**Table of density of states near the Fermi level, work function and net spin moment per atom for films that contain iron**

Calculated values of density of states near the Fermi level, work function and net spin moment per atom are given below for 11 films that contain iron. All calculations were performed with PBE in GPAW 26.7.0. The geometries used here were obtained from an earlier relaxation with PBEsol.

```json
[
  {"crystal": "FeCo4(001)", "crystal structure": "C2/m", "film": "5.3 Å", "DOS within 0.2 eV of the Fermi level (states/eV per atom)": 1.151, "work function (eV)": 3.522, "net moment per atom (μB)": 1.908},
  {"crystal": "FeCo3(110)", "crystal structure": "Pmmm", "film": "8.0 Å", "DOS within 0.2 eV of the Fermi level (states/eV per atom)": 1.056, "work function (eV)": 3.949, "net moment per atom (μB)": 1.858},
  {"crystal": "Fe3Co(010)", "crystal structure": "Cmmm", "film": "5.9 Å", "DOS within 0.2 eV of the Fermi level (states/eV per atom)": 0.932, "work function (eV)": 4.000, "net moment per atom (μB)": 2.378},
  {"crystal": "MnGaFeBi(100)", "crystal structure": "Pmn2_1", "film": "4.1 Å", "DOS within 0.2 eV of the Fermi level (states/eV per atom)": 0.950, "work function (eV)": 4.190, "net moment per atom (μB)": 1.403},
  {"crystal": "Fe2TeSe(11-20)", "crystal structure": "P-6m2", "film": "5.8 Å", "DOS within 0.2 eV of the Fermi level (states/eV per atom)": 0.958, "work function (eV)": 4.280, "net moment per atom (μB)": 0.859},
  {"crystal": "FePd(11-20)", "crystal structure": "R-3m", "film": "5.3 Å", "DOS within 0.2 eV of the Fermi level (states/eV per atom)": 0.807, "work function (eV)": 4.429, "net moment per atom (μB)": 1.639},
  {"crystal": "Fe3Ni2(001)", "crystal structure": "–", "film": "13 Å, Ni at the surface", "DOS within 0.2 eV of the Fermi level (states/eV per atom)": 0.921, "work function (eV)": 4.476, "net moment per atom (μB)": 1.821},
  {"crystal": "FeNi(110)", "crystal structure": "–", "film": "10 Å, Fe at the surface", "DOS within 0.2 eV of the Fermi level (states/eV per atom)": 0.851, "work function (eV)": 4.638, "net moment per atom (μB)": 1.671},
  {"crystal": "FeB(001)", "crystal structure": "Pnma", "film": "4.0 Å", "DOS within 0.2 eV of the Fermi level (states/eV per atom)": 0.384, "work function (eV)": 4.776, "net moment per atom (μB)": 0.979},
  {"crystal": "Fe3NiPt(001)", "crystal structure": "–", "film": "13 Å, Pt at the surface", "DOS within 0.2 eV of the Fermi level (states/eV per atom)": 0.845, "work function (eV)": 5.029, "net moment per atom (μB)": 1.799},
  {"crystal": "Fe3Co5Pt2(110)", "crystal structure": "–", "film": "10 Å, Pt at the surface", "DOS within 0.2 eV of the Fermi level (states/eV per atom)": 0.908, "work function (eV)": 5.416, "net moment per atom (μB)": 1.726}
]
```

Crystals with a larger work function mostly have a lower density of states near the Fermi level. One exception is given by Fe3Co5Pt2(110) and FePd(11-20), with values of work function of 5.416 eV and 4.429 eV and values of density of states near the Fermi level of 0.908 states/eV per atom and 0.807 states/eV per atom. Here the crystal with the larger work function, Fe3Co5Pt2(110), has the higher density of states near the Fermi level. The largest work function in the table is found for Fe3Co5Pt2(110) (5.416 eV), the smallest for FeCo4(001) (3.522 eV).